This entry covers 11 crystals of space group Pm that contain selenium. Their density and volume per atom were calculated with PET-OMAD-S, using UPET 0.3.1. The column of mean atomic mass comes from the formula, not from the calculations.

```json
[
  {"crystal": "Sn6Te2Se3S", "density (g/cm³)": 6.260, "mean atomic mass (u)": 103, "volume per atom (Å³)": 27.3},
  {"crystal": "Cd10Te8SeS", "density (g/cm³)": 5.748, "mean atomic mass (u)": 113, "volume per atom (Å³)": 32.6},
  {"crystal": "Mg3CdHgSe4S", "density (g/cm³)": 4.631, "mean atomic mass (u)": 73, "volume per atom (Å³)": 26.3},
  {"crystal": "Cd3HgTe2Se2", "density (g/cm³)": 6.318, "mean atomic mass (u)": 119, "volume per atom (Å³)": 31.2},
  {"crystal": "Li2YSbTeSe3", "density (g/cm³)": 5.162, "mean atomic mass (u)": 74, "volume per atom (Å³)": 23.7},
  {"crystal": "Ge6Te2Se3S", "density (g/cm³)": 5.790, "mean atomic mass (u)": 80, "volume per atom (Å³)": 22.9},
  {"crystal": "ZnBeCd2Se4", "density (g/cm³)": 5.404, "mean atomic mass (u)": 77, "volume per atom (Å³)": 23.6},
  {"crystal": "Pb6Te2Se3S", "density (g/cm³)": 8.275, "mean atomic mass (u)": 147, "volume per atom (Å³)": 29.6},
  {"crystal": "GeSnSe2", "density (g/cm³)": 5.877, "mean atomic mass (u)": 87, "volume per atom (Å³)": 24.7},
  {"crystal": "Pb4Te2SeS", "density (g/cm³)": 7.769, "mean atomic mass (u)": 149, "volume per atom (Å³)": 31.9},
  {"crystal": "ScRh6Se2C2", "density (g/cm³)": 9.170, "mean atomic mass (u)": 77, "volume per atom (Å³)": 13.9}
]
```

A larger volume per atom usually goes with a higher mean atomic mass here. This is a tendency, not a strict rule. Mg3CdHgSe4S and Ge6Te2Se3S do not fit the tendency. The volume per atom is 26.3 Å³ for Mg3CdHgSe4S and 22.9 Å³ for Ge6Te2Se3S. The mean atomic mass is 73 u for Mg3CdHgSe4S and 80 u for Ge6Te2Se3S, so the mean atomic mass of Mg3CdHgSe4S is lower.

Along Ge6Te2Se3S 22.9 Å³, Sn6Te2Se3S 27.3 Å³, Pb6Te2Se3S 29.6 Å³, only one element changes, each time to the next one down its group. The volume per atom grows with each step. The volume per atom is largest for Cd10Te8SeS, with 32.6 Å³. It is smallest for ScRh6Se2C2, with 13.9 Å³.